### Results for crystals that contain iron: elastic constant C33 and Debye temperature

For 13 crystals that contain iron, elastic constant C33 and Debye temperature were calculated with SevenNet-0 using SevenNet 0.13.0. The results are given below.

```
crystal       structure  C33 (GPa)  elastic Debye temperature (K)
ScFeO3              R3c      217.8                         584.18
FeCo4            I4/mmm      237.4                         462.24
Fe2NiCu            R-3m      424.6                         401.38
FeCo4Ni            P3m1      304.8                         394.20
FeCo3Ni3            R3m      301.7                         386.93
Nb2Fe3Mo           R-3m      248.3                         356.67
MnFeCo3Ni3        P-4m2      139.2                         350.88
FeCo2Pd            P4mm      101.7                         347.79
ZnCrGaFe           P4mm      150.1                         338.49
Fe2RuBiO6            R3      141.1                         336.63
FeNi2Pt            R-3m      408.5                         336.05
Ti2V2Mn2FeCo       P4mm      314.7                         302.23
Fe8Ni3Cu          P-3m1      153.6                         253.94
```

Of all entries, Fe2NiCu shows the highest elastic constant C33 (424.6 GPa) and FeCo2Pd the lowest (101.7 GPa). Sorting the entries by Debye temperature does not produce any clear trend in elastic constant C33. Similar Debye temperature does not imply similar elastic constant C33: ZnCrGaFe (338.49 K, 150.1 GPa) and FeNi2Pt (336.05 K, 408.5 GPa) are an example.